**Crystals that contain sulfur: density, minimum direct gap and volume per atom**

All density, minimum direct gap and volume per atom values in the following table come from mBEEF calculations in VASP. The table covers 14 crystals that contain sulfur.

```
crystal            density (g/cm³)  minimum direct gap (eV)  volume per atom (Å³)
ZnAlSbS (R3m)                4.111                    0.532                24.860
CdHgS2 (R3m)                 6.019                    0.658                26.009
CaWS4 (I4_1/a)               3.836                    1.411                25.408
MgPb2S3 (P-3m1)              6.292                    1.438                23.526
GaAgSnS4 (I-4)               3.985                    1.911                25.272
AlAuS2 (P6_3/mmc)            6.168                    2.380                19.388
CdS (rock salt)              5.809                    2.399                20.651
AlCuS2 (I-42d)               3.473                    2.525                18.484
Mg2Cd3S5 (I-4m2)             3.712                    2.654                24.430
NaGaSnS4 (I-4)               3.030                    2.953                26.590
Ca2SeS (P-4m2)               2.330                    3.949                34.067
Mg2SeS (P-4m2)               2.731                    3.952                24.263
Sr2MgS3 (P-3m1)              3.378                    4.014                24.227
MgS (P4_2/mnm)               1.994                    4.614                23.474
```

The largest minimum direct gap in the table belongs to MgS (4.614 eV), the smallest to ZnAlSbS (0.532 eV). In most cases, the crystals whose minimum direct gap is larger are those whose density is lower.

Among the exceptions I count MgPb2S3 and ZnAlSbS. Here the crystal with the larger minimum direct gap, MgPb2S3 (1.438 eV against 0.532 eV), has the higher density (6.292 g/cm³ against 4.111 g/cm³). With minimum direct gap values of 1.411 eV and 1.438 eV, CaWS4 and MgPb2S3 are hard to tell apart by minimum direct gap. Their density separates them clearly, 3.836 g/cm³ against 6.292 g/cm³. I split the table into the 5 crystals that contain magnesium and the remaining ones. Their mean minimum direct gaps are 3.334 eV and 2.080 eV.